The effective electron mass and band gap of 10 crystals that contain selenium were calculated with PBE in CP2K and are gathered in the table that follows. Structural relaxation was done separately, with r2SCAN, prior to the calculations reported here. The column of mean atomic masses is derived from the formulas and is independent of the calculations.

| crystal | electron mass (mₑ) | mean atomic mass (u) | band gap (eV) |
|---|---|---|---|
| K2SeOF4 (Cmcm) | 2.5 | 31.14 | 5.168 |
| K3NaSe2O6 (P-3) | 1.4 | 32.85 | 4.414 |
| Mg3Zn5Se8 (Pm) | 0.1 | 64.47 | 1.693 |
| Zn2CdSe2S (P1) | 0.1 | 72.20 | 1.136 |
| ZrSnPb2Se6 (Cm) | 0.6 | 109.82 | 0.710 |
| BaMgSe2O7 (Ama2) | 0.8 | 39.23 | 0.641 |
| HfSiSe4 (I4_1/amd) | 0.2 | 87.08 | 0.604 |
| ZrHfSi2Se8 (C222) | 0.5 | 79.80 | 0.499 |
| AlGaIn6Se8 (Amm2) | 0.4 | 88.59 | 0.380 |
| Zn2Pb3Te4Se (C2/m) | 0.3 | 134.17 | 0.331 |

There is a broad tendency for the mean atomic mass to move opposite to the band gap, so that a larger band gap mostly comes with a lower mean atomic mass. Compare ZrSnPb2Se6 with ZrHfSi2Se8. The former has the larger band gap, 0.710 eV against 0.499 eV, but its mean atomic mass is higher, 109.82 u against 79.80 u. A mean band gap of 3.408 eV is found for the 3 crystals that contain oxygen, compared with 0.765 eV for all other entries.